# Data set: minimum direct gaps of crystals of four elements

For 14 crystals of four elements, we report the minimum direct gaps as obtained from calculations with mBJ, run in VASP 6.6.1. The calculations start from crystal structures that had previously been relaxed with PBEsol. The mean atomic mass is included for reference and comes from the formula, not from the calculations.

```json
[
  {"crystal": "Rb2HgSnTe4 (I-42m)", "mean atomic mass (u)": 125, "minimum direct gap (eV)": 1.2},
  {"crystal": "Cd4TeSe2S (Pmm2)", "mean atomic mass (u)": 96, "minimum direct gap (eV)": 1.7},
  {"crystal": "Ga2In2SbAs3 (Pm)", "mean atomic mass (u)": 89, "minimum direct gap (eV)": 0.3},
  {"crystal": "CaMgAsI (Pmm2)", "mean atomic mass (u)": 67, "minimum direct gap (eV)": 2.3},
  {"crystal": "MgZn4Se4S (Imm2)", "mean atomic mass (u)": 63, "minimum direct gap (eV)": 3.1},
  {"crystal": "ScCdSbS4 (I-4)", "mean atomic mass (u)": 58, "minimum direct gap (eV)": 1.7},
  {"crystal": "Cd2GeSnO6 (R3)", "mean atomic mass (u)": 51, "minimum direct gap (eV)": 2.6},
  {"crystal": "Sr2ZrSnO6 (P4/mmm)", "mean atomic mass (u)": 48, "minimum direct gap (eV)": 5.1},
  {"crystal": "LiLaTe2O8 (I-4)", "mean atomic mass (u)": 44, "minimum direct gap (eV)": 4.3},
  {"crystal": "SrHfAl2O6 (R32)", "mean atomic mass (u)": 42, "minimum direct gap (eV)": 5.2},
  {"crystal": "AlGaCu2O4 (P2/m)", "mean atomic mass (u)": 36, "minimum direct gap (eV)": 1.8},
  {"crystal": "RbHClF (Ima2)", "mean atomic mass (u)": 35, "minimum direct gap (eV)": 8.8},
  {"crystal": "Mg2AlGa3O8 (R-3m)", "mean atomic mass (u)": 29, "minimum direct gap (eV)": 5.7},
  {"crystal": "Al4GaBN6 (P3m1)", "mean atomic mass (u)": 23, "minimum direct gap (eV)": 4.5}
]
```

- In general, the mean atomic mass runs against the minimum direct gap: where the minimum direct gap is larger, the mean atomic mass is usually lower.
- An example that runs the other way is MgZn4Se4S, whose minimum direct gap of 3.1 eV is larger than the 1.8 eV of AlGaCu2O4, while its mean atomic mass, 63 u, is higher than the 36 u found for AlGaCu2O4.
- Among the crystals listed, the largest minimum direct gap belongs to RbHClF (8.8 eV) and the smallest minimum direct gap to Ga2In2SbAs3 (0.3 eV).